**Calculated extinction coefficient at 589 nm, extinction coefficient at 193 nm and formation energy of crystals of space group P4/mmm**

Here we compare 6 crystals of space group P4/mmm by their extinction coefficient at 589 nm, extinction coefficient at 193 nm and formation energy. The values are not measured but calculated, with r2SCAN in VASP.

```
crystal    extinction coefficient at 589 nm  extinction coefficient at 193 nm  formation energy (eV/atom)
CoNi6Sn                               4.186                               2.1                     -0.0434
FeNi6Sn                               4.468                               2.0                     -0.1175
SrCaSn2O6                             0.000                               0.5                     -2.4210
RuSi2                                 1.157                               2.6                     -0.4029
FeRuSi4                               1.721                               2.9                     -0.2647
Sr2SiGeO6                             0.000                               0.1                     -2.7500
```

As a rule, though not always, the crystals whose formation energy is higher are also those whose extinction coefficient at 589 nm is higher. An exception is CoNi6Sn: its formation energy is higher than that of FeNi6Sn (-0.0434 eV/atom against -0.1175 eV/atom), yet its extinction coefficient at 589 nm is lower (4.186 against 4.468). Of all the crystals listed, CoNi6Sn has the highest formation energy (-0.0434 eV/atom) and Sr2SiGeO6 the lowest (-2.7500 eV/atom).